Point defects in crystals that contain indium: computed change in volume per atom and distance to the site's neighbours

The table lists the change in volume per atom and distance to the site's neighbours of 9 point defects in crystals that contain indium, which we calculate with LDA in CP2K 2026.2.

| crystal | crystal structure | defect | change in volume (%) | mean distance to neighbours (Å) |
|---|---|---|---|---|
| In4As3P | Amm2 | 8.33% Sn | 1.268 | 2.7137 |
| VInP2I2 | P-6m2 | Te-doped, cell of 24 atoms | 0.212 | 2.8621 |
| In3As2N | P3m1 | 12.5% S | -0.589 | 2.5828 |
| InSb | I-4m2 | 6.25% Pb, +1.5% biaxial strain in the (001) plane | 0.749 | 2.9158 |
| GaIn3Se4 | P3m1 | 8.33% Ge | -0.103 | 2.5212 |
| GaIn2SbAs2 | P3m1 | Hg-doped, cell of 24 atoms | 0.788 | 2.6262 |
| In3AgP2Te2 | P-4m2 | 12.5% Ge | 0.302 | 2.5631 |
| InBi | zinc blende | Hg-doped, cell of 32 atoms | -0.319 | 2.8337 |
| In2SnBi2 | C2/m | Tl-doped, cell of 30 atoms | 0.299 | 3.1225 |

In this table the distance to the site's neighbours and the change in volume per atom show no clear relation. In3As2N with 12.5% S and In3AgP2Te2 with 12.5% Ge have nearly the same distance to the site's neighbours (2.5828 Å and 2.5631 Å), but clearly different values of the change in volume per atom (-0.589 % and 0.302 %). The largest value of the distance to the site's neighbours belongs to Tl-doped In2SnBi2 (3.1225 Å) and the smallest to GaIn3Se4 with 8.33% Ge (2.5212 Å).